# Elastic constant C12, Debye temperature and mean nearest-neighbour distance in a set of crystals that contain aluminium

Listed here are 9 crystals that contain aluminium with their elastic constant C12, Debye temperature and mean nearest-neighbour distance, calculated at the PET-OMat-S level using UPET 0.3.1.

```
crystal               C12 (GPa)  elastic Debye temperature (K)  mean nearest-neighbour distance (Å)
Al10CuW (R-3)              77.6                          347.3                                2.735
MgAl3Si8 (R-3m)            51.8                          431.2                                2.513
Ti4Al3CoCu8 (P4/mmm)      120.8                          340.5                                2.569
Cr2AlN (P6_3/mmc)          20.6                          519.0                                2.138
AlIn2Sb2P (I-4m2)          20.1                          239.1                                2.664
TiAlC2 (R-3m)             121.7                          725.5                                2.154
AlNiPt (P3m1)             129.5                          319.9                                2.492
AlCoPt2 (R3m)             141.9                          317.2                                2.548
AlNi6Au (P4/mmm)          161.7                          387.2                                2.517
```

- The Debye temperature ranges from 239.1 K for AlIn2Sb2P to 725.5 K for TiAlC2.
- As a tendency, the mean nearest-neighbour distance and the Debye temperature run in opposite directions: the crystals whose mean nearest-neighbour distance is larger mostly have a Debye temperature that is lower.
- The tendency does not hold for Al10CuW and AlCoPt2. The mean nearest-neighbour distance is 2.735 Å for Al10CuW and 2.548 Å for AlCoPt2, so it is larger for Al10CuW, whereas the Debye temperature of Al10CuW (347.3 K) is higher than that of AlCoPt2 (317.2 K).
- Another case I found runs against the trend as well. For AlNi6Au the mean nearest-neighbour distance is 2.517 Å and for AlNiPt it is 2.492 Å, so AlNi6Au has the larger mean nearest-neighbour distance. Even so, the Debye temperature of AlNi6Au, 387.2 K, is higher than that of AlNiPt, 319.9 K.
- The mean nearest-neighbour distance does not separate Cr2AlN and TiAlC2 (2.138 Å against 2.154 Å), but the Debye temperature does, at 519.0 K and 725.5 K.